**Films with (100) faces, calculated work function and surface energy**

Each row gives work function and surface energy for one of 13 films with (100) faces. The values come from r2SCAN calculations in VASP 6.6.1.

| crystal | crystal structure | film | work function (eV) | surface energy (J/m²) |
|---|---|---|---|---|
| La4InTe3(100) | I4/mmm | 16.0 Å | 3.1 | 0.5 |
| PaSb2(100) | P4/nmm | 4.3 Å | 4.9 | 0.9 |
| LaNi2P2(100) | I4/mmm | 7.9 Å | 3.8 | 1.2 |
| CrO2(100) | P4_2/mnm | 6.6 Å | 6.6 | 1.4 |
| TiRuO4(100) | P-42_1m | 4.6 Å | 6.3 | 1.5 |
| PtSi(100) | Pnma | 8.4 Å | 5.0 | 1.6 |
| TaAs2(100) | C2/m | 16.2 Å | 5.0 | 1.6 |
| NiRuSiGe(100) | P2_1 | 14.0 Å | 4.3 | 1.6 |
| ReGe2(100) | C2/m | 4.0 Å | 4.6 | 1.7 |
| Rh2Ru5(100) | C2/m | 4.4 Å | 4.7 | 2.8 |
| RuB2(100) | Pmmn | 4.3 Å | 4.9 | 2.9 |
| WMo3(100) | C2/m | 4.4 Å | 4.5 | 3.0 |
| WMoC(100) | Pca2_1 | 6.0 Å | 4.2 | 3.2 |

WMoC(100) has the highest surface energy in the table, at 3.2 J/m². La4InTe3(100) has the lowest, at 0.5 J/m². For these crystals, the surface energy and the work function appear unrelated.